I ran 6 crystals that contain europium through the unnamed code at the PBEsol level. The table gives their bulk modulus and net spin moment per atom.

```
crystal            bulk modulus (GPa)  net moment per atom (μB)
EuBi3 (P4/mmm)                     53                     0.000
SrEu (Cmmm)                        14                     0.000
SrEuMg4Sb4 (P2/m)                  42                     0.700
EuGaO3 (C2/m)                     135                     1.200
EuAl2GaAs (P3m1)                   59                     1.375
EuIn2Bi2 (P-3m1)                   38                     1.411
```

The highest bulk modulus in the table belongs to EuGaO3 (135 GPa). The lowest belongs to SrEu (14 GPa). I looked for a relation between bulk modulus and net spin moment per atom. In this table there isn't a clear one.